# Crystals that contain sodium: effective hole mass and band gap

The table below lists the effective hole mass and band gap of 6 crystals that contain sodium, all calculated with revPBE in SIESTA. Structural relaxation was done separately, with PBE, before any of these values were calculated.

```
crystal          hole mass (mₑ)  band gap (eV)
NaLiTa2O6 (R3)             2.57            3.3
NaLiNb2O6 (R3)             2.86            3.2
NaLiTaNbO6 (R3)            3.21            3.2
KNaH2S2 (Pm)               1.10            3.1
KNaH2Se2 (Pm)              0.82            2.5
KNaTe2H2 (Pm)              0.68            2.3
```

Crystals with a larger band gap mostly have a larger effective hole mass as well, though not in every case. One exception is NaLiTa2O6 compared with NaLiTaNbO6: the band gap of NaLiTa2O6 is larger (3.3 eV against 3.2 eV), but its effective hole mass is smaller, at 2.57 mₑ against 3.21 mₑ. The band gap ranges from 2.3 eV for KNaTe2H2 up to 3.3 eV for NaLiTa2O6. Calculations of this kind can't show whether all of these crystals can be made. A few of them exist only on paper so far.